Crystals that contain magnesium: linear thermal expansion coefficient at 300 K and band gap

I ran 6 crystals that contain magnesium through VASP at the PBEsol level. The table gives their linear thermal expansion coefficient at 300 K and band gap.

\begin{tabular}{lrrr}
\hline
crystal & structure & linear thermal expansion at 300 K (×10⁻⁶/K) & band gap (eV) \\
\hline
Mg8Si3Sn & Pm-3m & 14.6 & 0.000 \\
MgCuSn & half-Heusler & 15.5 & 0.000 \\
MgSc & CsCl type & 14.2 & 0.000 \\
MgGeS3 & R-3 & 11.0 & 0.846 \\
MgCdC2O6 & R-3 & 10.1 & 3.694 \\
MgZnF4 & I4\_1md & 8.8 & 4.545 \\
\hline
\end{tabular}

There is a rough inverse trend. A larger linear thermal expansion coefficient at 300 K mostly comes with a smaller band gap.